## Substitution energy and change in volume per atom of aluminium-doped crystals

Given below are substitution energy and change in volume per atom of 9 aluminium-doped crystals, as calculated with PBE using the unnamed code.

\begin{tabular}{lrrrr}
\hline
crystal & crystal structure & defect & substitution energy (eV) & change in volume (\%) \\
\hline
KMn2As2 & I4/mmm & Al-doped, cell of 25 atoms & -0.387 & 2.1 \\
SiO2 & P4\_2/mnm & Al-doped, cell of 24 atoms & 0.835 & 1.7 \\
Sc2GeTe4 & I-4m2 & Al-doped, cell of 35 atoms & -0.089 & -0.5 \\
W3Si4Ge2 & C2/m & Al-doped, cell of 27 atoms & 0.017 & 0.5 \\
Ta3Nb2C5 & R-3m & Al-doped, cell of 40 atoms & 1.821 & -0.6 \\
TiNiO3 & R-3 & Al-doped, cell of 40 atoms & -4.643 & -0.6 \\
ZrTi3Si4 & Cmc2\_1 & Al-doped, cell of 32 atoms & 0.834 & 0.8 \\
SiGe4Sn3 & Cm & Al-doped, cell of 32 atoms & 0.025 & -1.6 \\
Si5Sn3 & R3m & Al-doped, cell of 32 atoms & 0.154 & -1.3 \\
\hline
\end{tabular}

Al-doped KMn2As2 has the largest change in volume per atom in the table, at 2.1 %. Al-doped SiGe4Sn3 has the smallest, at -1.6 %. In this table, the change in volume per atom does not follow the substitution energy in any clear way.

Only neutral defects are treated, and their energies refer to atoms exchanged with the pure elements.